We run LDA calculations in SIESTA 5.4.2 on 13 crystals of space group P4/mmm and collect their Fermi velocity and density of states near the Fermi level in the table below. The geometry comes from another method: we relax each crystal structure with PBEsol before computing anything else. We work out the mean atomic mass from the formula, so it isn't a result of the calculations.

```
crystal  mean Fermi velocity (×10⁵ m/s)  mean atomic mass (u)  DOS within 0.2 eV of the Fermi level (states/eV per atom)
Ga2NiPt                             6.3                    98                                                      0.445
TiVC2                               4.5                    31                                                      0.409
ScCu2Pd                             3.1                    70                                                      0.846
AlIrMo2                             2.8                   103                                                      0.719
ZrVN2                               4.3                    43                                                      0.752
GaCuSe2                             7.7                    73                                                      0.393
Al2CuRh                             7.2                    55                                                      0.294
TiNbC2                              6.4                    41                                                      0.320
HfTiN2                              7.7                    64                                                      0.389
NbAlRh2                             5.6                    81                                                      0.548
In2CuRh                             5.7                    99                                                      0.455
NiAg                                2.4                    83                                                      1.499
HfVN2                               4.4                    64                                                      0.732
```

Density of states near the Fermi level and Fermi velocity tend to pull in opposite directions here: a higher density of states near the Fermi level usually comes with a lower Fermi velocity. One exception shows up with ZrVN2 and AlIrMo2: ZrVN2 has the higher density of states near the Fermi level (0.752 states/eV per atom against 0.719 states/eV per atom), and still its Fermi velocity is higher, 4.3 ×10⁵ m/s against 2.8 ×10⁵ m/s. If we scan the density of states near the Fermi level column, NiAg comes out on top and Al2CuRh ends up at the bottom.